# Maximum shift of a host atom, defect formation energy and outward shift of the neighbours of point defects in crystals that contain tin

Calculated maximum shift of a host atom, defect formation energy and outward shift of the neighbours of 8 point defects in crystals that contain tin are given below. Method: r2SCAN. Program: unnamed code.

| crystal | crystal structure | defect | max. shift of a host atom (Å) | defect formation energy (eV) | mean outward shift of neighbours (Å) |
|---|---|---|---|---|---|
| Si3Ge3SnC | Pmm2 | Ge vacancy (next to 2 Si and 2 Sn), cell of 31 atoms | 1.76 | 0.5 | -0.46 |
| NiCuAgSn | P2_1/m | Cu vacancy, cell of 31 atoms | 0.18 | 0.0 | -0.04 |
| Sn4TeS7 | – | Sn vacancy (next to 6 S), sheet, cell of 35 atoms | 0.84 | 4.1 | -0.25 |
| Si4Ge5Sn | R3m | Ge vacancy (site 2 of 5), cell of 29 atoms | 2.17 | 3.0 | -0.62 |
| Ba3Sn2PbO9 | P-3m1 | Ba vacancy (site 2 of 2), cell of 29 atoms | 0.13 | 10.3 | 0.06 |
| CuPd2Sn | P4/mmm | Cu-on-Sn antisite, cell of 32 atoms | 0.10 | 0.5 | -0.05 |
| SiGe2Sn | P3m1 | Ge-on-Si antisite (next to 1 Ge and 3 Si), cell of 32 atoms | 0.04 | -0.1 | 0.04 |
| SnPb4TeSe4 | Cm | Pb-on-Se antisite (site 2 of 4), cell of 30 atoms | 0.09 | 3.1 | 0.05 |

Maximum shift of a host atom: maximum 2.17 Å (the Ge vacancy in Si4Ge5Sn), minimum 0.04 Å (the Ge-on-Si antisite in SiGe2Sn). Crystals with a larger outward shift of the neighbours mostly have a smaller maximum shift of a host atom. The tendency does not hold for the Ba vacancy in Ba3Sn2PbO9 and the Ge-on-Si antisite in SiGe2Sn. Although the outward shift of the neighbours of the Ba vacancy in Ba3Sn2PbO9 (0.06 Å) is larger than that of the Ge-on-Si antisite in SiGe2Sn (0.04 Å), its maximum shift of a host atom (0.13 Å) is larger than that of the Ge-on-Si antisite in SiGe2Sn (0.04 Å). The mean maximum shift of a host atom is 1.32 Å among the 3 crystals that contain germanium and 0.27 Å among the others. The energies given are for neutral defects, with the pure elements as the source and sink of exchanged atoms.